## Crystals that contain titanium: density of states near the Fermi level and maximum atomic spin moment

Here is what I got for 10 crystals that contain titanium. The table lists their density of states near the Fermi level and maximum atomic spin moment, all calculated with PBE in SIESTA 5.4.2. The structures were relaxed beforehand with PBEsol, not with the method used for these values.

```
crystal             DOS within 0.2 eV of the Fermi level (states/eV per atom)  max. spin moment of an atom (μB)
HfTi2PbO6 (P4/mmm)                                                        0.7                              0.00
TiNbCo4 (F-43m)                                                           1.5                              0.00
TiCo4W (F-43m)                                                            1.7                              0.14
TiCo6AgC2 (P4/mmm)                                                        0.8                              1.03
TiCo (P4/nmm)                                                             1.1                              1.03
Sr2TiRuO6 (I4/m)                                                          0.3                              1.29
La2TiMnO6 (Fm-3m)                                                         0.3                              1.31
Ti4FeCoIr2 (R-3m)                                                         0.6                              1.37
Ti4Cr2CN (P-3m1)                                                          0.6                              2.18
TiFeO3 (R-3)                                                              0.4                              3.61
```

As a rough trend, the entries with a larger maximum atomic spin moment have a lower density of states near the Fermi level. It doesn't hold for every pair. For Ti4Cr2CN I get a maximum atomic spin moment of 2.18 μB and a density of states near the Fermi level of 0.6 states/eV per atom, for Sr2TiRuO6 a maximum atomic spin moment of 1.29 μB and a density of states near the Fermi level of 0.3 states/eV per atom, so Ti4Cr2CN has the larger maximum atomic spin moment but its density of states near the Fermi level is higher.